This entry collects calculated values of the change in volume per atom and distance to the site's neighbours for 10 point defects in crystals that contain antimony. All calculations were carried out in VASP 6.6.1 at the r2SCAN level.

| crystal | crystal structure | defect | change in volume (%) | mean distance to neighbours (Å) |
|---|---|---|---|---|
| Al4Sb3As | I-42m | 12.5% Pb | 4.494 | 2.9154 |
| La2Zn2SbAsO2 | P4mm | 25% Ga | 1.440 | 2.8281 |
| Ga4In2SbAs5 | P3m1 | 20% Si | -1.317 | 2.4418 |
| ZrCoSb | half-Heusler | Te-doped, cell of 24 atoms | 0.049 | 2.6109 |
| InSb | wurtzite | Sn-doped, cell of 36 atoms | -0.121 | 2.7872 |
| AlIn2SbAs2 | P3m1 | 12.5% Cd | -0.744 | 2.6598 |
| Na3Sb | P6_3/mmc | Ge-doped, cell of 24 atoms | -1.164 | 3.2513 |
| Rb2KAu3Sb2 | R-3m | Ba-doped, cell of 32 atoms | -1.281 | 4.0639 |
| Al2GaIn2Sb5 | Imm2 | Sn-doped, cell of 30 atoms | 1.092 | 2.8704 |
| AlInSbAs | P3m1 | Cd-doped, cell of 36 atoms | -0.840 | 2.6718 |

- At the upper end of the change in volume per atom values stands Al4Sb3As with 12.5% Pb, with 4.494 %. At the lower end stands Ga4In2SbAs5 with 20% Si, with -1.317 %.
- Comparing the distance to the site's neighbours with the change in volume per atom across the table reveals no evident trend.
- Al4Sb3As with 12.5% Pb and Sn-doped Al2GaIn2Sb5 have nearly the same distance to the site's neighbours, 2.9154 Å and 2.8704 Å, yet differ clearly in change in volume per atom, with 4.494 % against 1.092 %.